The following table gives calculated values for 12 crystals that contain hafnium: the minimum direct gap and effective electron mass, obtained with SCAN in VASP. The structures used here come from an earlier relaxation with r2SCAN. The mean atomic mass is simply worked out from the formula, not obtained from the calculations.

\begin{tabular}{lrrr}
\hline
crystal & minimum direct gap (eV) & mean atomic mass (u) & electron mass (mₑ) \\
\hline
HfSi2GeO8 (P3m1) & 4.7 & 36.27 & 0.7 \\
HfSiGe2O8 (C2/m) & 3.0 & 39.99 & 0.4 \\
Mg2ZrHfO6 (Fm-3m) & 1.4 & 41.43 & 0.3 \\
HfSi3PbO9 (P-6c2) & 4.1 & 43.85 & 1.6 \\
HfZn4SnO8 (P2/m) & 2.2 & 49.05 & 0.3 \\
Sr2HfTiO6 (Pmm2) & 3.1 & 49.76 & 1.3 \\
ZrHf2SiO8 (P2) & 4.2 & 50.36 & 0.9 \\
Ba3HfTi2O9 (Pmm2) & 2.9 & 55.35 & 0.9 \\
Ba3Zr2HfO9 (P4/mmm) & 4.0 & 61.13 & 0.5 \\
HfCd4SnO8 (P2/m) & 1.4 & 62.49 & 0.2 \\
Ba3HfSn2O9 (P4/mmm) & 2.4 & 64.79 & 0.3 \\
BaSrHf2O6 (P4/mmm) & 4.4 & 67.79 & 0.5 \\
\hline
\end{tabular}

With 1.6 mₑ, the effective electron mass of HfSi3PbO9 is the largest in the table. The effective electron mass of HfCd4SnO8, 0.2 mₑ, is the smallest. Crystals with a larger effective electron mass tend to have a larger minimum direct gap as well, though not without exception. Not every pair follows the tendency. Sr2HfTiO6 has the larger effective electron mass (1.3 mₑ, compared with 0.5 mₑ for BaSrHf2O6), yet its minimum direct gap is smaller (3.1 eV, compared with 4.4 eV). The comparison of HfSi3PbO9 with HfSi2GeO8 shows the same kind of departure. Although HfSi3PbO9 has a larger effective electron mass than HfSi2GeO8 (1.6 mₑ versus 0.7 mₑ), its minimum direct gap is smaller, 4.1 eV as opposed to 4.7 eV. The 3 crystals that contain tin have a mean effective electron mass of 0.3 mₑ. For the others, the mean is 0.8 mₑ.